The table lists volume per atom and density for 13 crystals of two elements, calculated with PBEsol+D3 in GPAW. The mean atomic mass is not a result of the calculations, but follows directly from the chemical formula.

| crystal | structure | mean atomic mass (u) | volume per atom (Å³) | density (g/cm³) |
|---|---|---|---|---|
| PtMo | WC type | 146 | 14.61 | 16.5 |
| HfN | NiAs type | 96 | 11.25 | 14.2 |
| IrSn2 | fluorite | 143 | 20.69 | 11.5 |
| NbRu | CsCl type | 97 | 15.07 | 10.7 |
| MnRh | CsCl type | 79 | 13.13 | 10.0 |
| Cu3Ge | P-6m2 | 66 | 12.38 | 8.8 |
| Ti3Ta | Fm-3m | 81 | 16.07 | 8.4 |
| Ti3Nb | Cu3Au type | 59 | 16.26 | 6.0 |
| GaN | zinc blende | 42 | 11.66 | 6.0 |
| GaN | wurtzite | 42 | 11.66 | 6.0 |
| CrN | zinc blende | 33 | 10.24 | 5.4 |
| Ti3Al | Fm-3m | 43 | 15.58 | 4.5 |
| MgB2 | P6/mmm | 15 | 9.29 | 2.7 |

There is a general tendency for a higher density to go with a higher mean atomic mass. The comparison of GaN (zinc blende) with Ti3Al runs against the tendency: the density of GaN (zinc blende) is higher (6.0 g/cm³ against 4.5 g/cm³), whereas its mean atomic mass is lower (42 u against 43 u). Ti3Al is less dense than GaN (zinc blende) even though its atoms are heavier on average. The reason is that the volume per atom of Ti3Al is 15.58 Å³, compared with 11.66 Å³ for GaN (zinc blende), and in the ratio that defines density this larger volume wins out. In density, the table spans from MgB2, at 2.7 g/cm³, up to PtMo, at 16.5 g/cm³.